For this numerical experiment the formation energy, mean nearest-neighbour distance and density of 7 crystals of space group C2/m that contain nitrogen were calculated with WC, using SIESTA, and the results are collected in the following table. The mean atomic mass is included for comparison. It follows from the formula and is not an outcome of the calculations.

```
crystal   formation energy (eV/atom)  mean nearest-neighbour distance (Å)  mean atomic mass (u)  density (g/cm³)
HfTi2N3                      −2.1463                               2.1106                    53             8.58
Zr3Ti4N7                     −2.1460                               2.1443                    40             6.33
HfTiN2                       −2.1286                               2.1481                    64             9.99
ZrTi2N3                      −2.1204                               2.1047                    38             6.13
ZrHfCN                       −1.6538                               2.2867                    74            10.09
HfTiCN                       −1.6035                               2.1613                    63             9.60
Ti4Mo3N7                     −1.5472                               2.0860                    41             7.08
```

- The calculated formation energy reaches its largest value for Ti4Mo3N7, namely −1.5472 eV/atom, and its smallest for HfTi2N3, namely −2.1463 eV/atom.
- Comparing the formation energy with the mean atomic mass, we find no consistent pattern in these data.
- The comparison of HfTiN2 with ZrTi2N3 shows that a similar formation energy (−2.1286 eV/atom and −2.1204 eV/atom) can go along with a distinctly different mean atomic mass (64 u and 38 u).